The table below lists the density of states near the Fermi level and substitution energy of 8 lead-doped crystals, as calculated with PBEsol in VASP 6.6.1.

| crystal | crystal structure | defect | DOS within 0.4 eV of the Fermi level (states/eV per atom) | substitution energy (eV) |
|---|---|---|---|---|
| Ga2SbP | P3m1 | Pb-doped, cell of 36 atoms | 0.14 | 1.175 |
| Zr2Hf2C3N | R-3m | Pb-doped, cell of 32 atoms | 0.21 | 7.604 |
| YAl3 | Cu3Au type | Pb-doped, cell of 32 atoms | 0.33 | 0.733 |
| LuAl3 | P6_3/mmc | Pb-doped, cell of 24 atoms | 0.36 | 1.033 |
| MgAl3 | Cmmm | Pb-doped, cell of 32 atoms | 0.36 | 0.647 |
| AlNi | CsCl type | Pb-doped, cell of 32 atoms | 0.42 | 2.926 |
| ZrGaCo2 | Heusler | Pb-doped, cell of 32 atoms | 0.59 | 1.681 |
| FeNi3 | Cu3Au type | Pb-doped, cell of 32 atoms | 0.97 | 2.111 |

The substitution energy ranged from 0.647 eV for Pb-doped MgAl3 to 7.604 eV for Pb-doped Zr2Hf2C3N. The density of states near the Fermi level and the substitution energy did not appear to be related in any clear way for these crystals.

Each defect was neutral, and its energy was defined for atoms exchanged with the pure elements.